## How crystals that contain molybdenum differ in bulk modulus, elastic constant C44, maximum zone-centre phonon frequency without LO shift and density of states near the Fermi level

Here are 8 crystals that contain molybdenum, with their bulk modulus, elastic constant C44, maximum zone-centre phonon frequency without LO shift and density of states near the Fermi level as calculated with PBEsol using GPAW.

| crystal | bulk modulus (GPa) | C44 (GPa) | max. phonon at Γ, no LO shift (cm⁻¹) | DOS within 0.2 eV of the Fermi level (states/eV per atom) |
|---|---|---|---|---|
| MoN (WC type) | 377.67 | 136.1 | 513.07 | 0.5 |
| TaRuWMo (F-43m) | 286.69 | 120.0 | 233.98 | 0.8 |
| Ti3MoC4 (I4/mmm) | 297.66 | 191.3 | 660.09 | 0.3 |
| V3Mo (P4/mmm) | 216.79 | 21.8 | 295.83 | 1.4 |
| TaNbMo (P3m1) | 217.32 | 78.7 | 212.67 | 0.9 |
| TiMo2SiC4 (P3m1) | 207.94 | 67.2 | 780.61 | 0.2 |
| TiVIrMo (F-43m) | 251.98 | 101.2 | 277.94 | 0.4 |
| KAgMo2C2 (P-6m2) | 111.99 | 37.5 | 623.27 | 0.6 |

Looking at elastic constant C44 alone, Ti3MoC4 leads with 191.3 GPa, and V3Mo trails with 21.8 GPa. By and large, the higher the bulk modulus, the higher the elastic constant C44. Not every pair fits. With a bulk modulus of 377.67 GPa, MoN is ahead of Ti3MoC4 at 297.66 GPa, but its elastic constant C44 of 136.1 GPa is lower than the 191.3 GPa of Ti3MoC4.